## Crystals of two elements: Poisson's ratio and density of states near the Fermi level

The table below lists the Poisson's ratio and density of states near the Fermi level of 8 crystals of two elements, all calculated with WC in GPAW 26.7.0.

\begin{tabular}{lrrr}
\hline
crystal & structure & Poisson's ratio & DOS within 0.2 eV of the Fermi level (states/eV per atom) \\
\hline
YZn & CsCl type & 0.2787 & 1.138 \\
MnFe & CsCl type & 0.3133 & 1.106 \\
TaC & zinc blende & 0.3441 & 0.364 \\
LiPb & CsCl type & 0.3238 & 0.342 \\
LiHg & CsCl type & 0.2846 & 0.297 \\
ZnCu & CsCl type & 0.3770 & 0.244 \\
ZnAg & CsCl type & 0.3931 & 0.243 \\
ZnAu & CsCl type & 0.4170 & 0.234 \\
\hline
\end{tabular}

The Poisson's ratio ranges from 0.2787 for YZn up to 0.4170 for ZnAu. On the whole, the density of states near the Fermi level goes down as the Poisson's ratio goes up: where the Poisson's ratio is higher, the density of states near the Fermi level is mostly lower. An example that does not fit is TaC, whose Poisson's ratio of 0.3441 is higher than the 0.2846 of LiHg, while its density of states near the Fermi level, at 0.364 states/eV per atom, is higher than the 0.297 states/eV per atom of LiHg.